# Electron mean free path at 300 K, basal-plane phonon-limited resistivity at 300 K and basal-plane product of resistivity and mean free path across a set of crystals of space group I4/mmm

Using the unnamed code at the PBEsol level, we computed the electron mean free path at 300 K, basal-plane phonon-limited resistivity at 300 K and basal-plane product of resistivity and mean free path of 9 crystals of space group I4/mmm. The table collects these results. Mind that the mean atomic mass was not calculated in the same sense as the other columns: it is fixed by the chemical formula.

| crystal | mean atomic mass (u) | electron mean free path at 300 K (nm) | basal-plane phonon-limited resistivity at 300 K (μΩ cm) | basal-plane product of resistivity and mean free path (×10⁻¹⁶ Ω m²) |
|---|---|---|---|---|
| TiIr3 | 156.1 | 4.8 | 20.6 | 8.87 |
| PdPt2 | 165.5 | 6.1 | 8.9 | 4.02 |
| AgPt2 | 166.0 | 6.3 | 13.2 | 5.57 |
| ZrNi2Si2 | 53.0 | 8.7 | 15.4 | 11.47 |
| LaNi2B2C | 48.3 | 8.8 | 12.8 | 9.88 |
| CaNi2P2 | 43.9 | 11.0 | 16.5 | 13.71 |
| SrCu2Ge2 | 72.0 | 12.1 | 13.7 | 14.56 |
| LuCu2Si2 | 71.6 | 19.5 | 9.1 | 17.34 |
| Al3Ru2 | 56.6 | 21.4 | 6.7 | 13.61 |

Crystals with a larger basal-plane product of resistivity and mean free path mostly have a longer electron mean free path at 300 K as well, although this is a tendency rather than a strict rule. A counterexample is found in SrCu2Ge2 and Al3Ru2: 14.56 ×10⁻¹⁶ Ω m² against 13.61 ×10⁻¹⁶ Ω m² in basal-plane product of resistivity and mean free path, so SrCu2Ge2 has the larger basal-plane product of resistivity and mean free path, but 12.1 nm against 21.4 nm in electron mean free path at 300 K, so its electron mean free path at 300 K is shorter. Compare CaNi2P2 and Al3Ru2. The basal-plane product of resistivity and mean free path hardly differs (13.71 ×10⁻¹⁶ Ω m² against 13.61 ×10⁻¹⁶ Ω m²), while the electron mean free path at 300 K differs clearly (11.0 nm against 21.4 nm). Of the crystals in the table, Al3Ru2 has the longest electron mean free path at 300 K, 21.4 nm, and TiIr3 has the shortest, 4.8 nm.